### Calculated outward shift of the neighbours and defect formation energy of point defects in crystals that contain nitrogen

Calculations with PBEsol in Quantum ESPRESSO 7.5 gave the outward shift of the neighbours and defect formation energy listed here for 10 point defects in crystals that contain nitrogen.

| crystal | crystal structure | defect | mean outward shift of neighbours (Å) | defect formation energy (eV) |
|---|---|---|---|---|
| TaMoN2 | P-3m1 | Mo vacancy, cell of 35 atoms | 0.1 | 1.3 |
| Si3Ge3N8 | R3 | Ge-on-Si antisite, cell of 28 atoms | 0.1 | 2.3 |
| AlGaInN3 | P3m1 | Ga vacancy (site 2 of 2), cell of 35 atoms | 0.2 | 7.6 |
| B6P5N | Cm | P vacancy (site 3 of 3), cell of 35 atoms | 0.0 | 4.9 |
| ZrN | rock salt | Zr vacancy, cell of 53 atoms | 0.1 | -0.4 |
| Hf8N5 | P-4m2 | N vacancy (site 1 of 4), cell of 25 atoms | 0.0 | 0.1 |
| HfTiN2 | Pmmn | N vacancy (next to 2 Hf and 4 Ti), cell of 31 atoms | 0.1 | 3.3 |
| GaInN2 | P3m1 | N-on-Ga antisite, cell of 36 atoms | 0.1 | 6.1 |
| Al2GaN3 | P-3m1 | Al-on-N antisite (next to 6 Al), cell of 24 atoms | 0.2 | 14.4 |
| AlGa5N6 | Cm | Al-on-Ga antisite (site 1 of 5), cell of 36 atoms | 0.0 | -1.7 |

A larger outward shift of the neighbours is, as a rule, accompanied by a higher defect formation energy. The Zr vacancy in ZrN and the P vacancy in B6P5N go against this tendency. The outward shift of the neighbours of the Zr vacancy in ZrN is larger (0.1 Å against 0.0 Å), yet its defect formation energy is lower: -0.4 eV against 4.9 eV. Averaged over the 4 crystals that contain gallium, the defect formation energy is 6.6 eV. For the rest it is 1.9 eV. Defect energies are for neutral defects, with atoms exchanged with the pure elements.